The volume per atom and formation energy shown here for 7 crystals of space group Cm that contain tellurium are calculated values. UPET 0.3.1 was used, with PET-MAD-S 1.6 as the method. The mean atomic mass is derived from the formula of each crystal rather than calculated.

```
crystal	mean atomic mass (u)	volume per atom (Å³)	formation energy (eV/atom)
Cd6TeSeS4	84.11	22.01	-0.653
Mg5HgTe6	90.64	34.01	-0.939
Cd6TeSe5	99.74	29.87	-0.726
Zn2Sn2Te3Se	103.74	27.83	-0.322
Zn3HgTe4	113.39	30.18	-0.481
Cd5Hg3Te8	136.54	35.32	-0.442
Hg6Te5Se	160.04	34.56	-0.217
```

Of all crystals in the table, Mg5HgTe6 has the lowest formation energy (−0.939 eV/atom) and Hg6Te5Se the highest (−0.217 eV/atom). A tendency can be seen for the formation energy to be higher in crystals whose mean atomic mass is higher. This does not hold for every pair. Mg5HgTe6 has a higher mean atomic mass than Cd6TeSeS4 (90.64 u against 84.11 u), but a lower formation energy (−0.939 eV/atom against −0.653 eV/atom).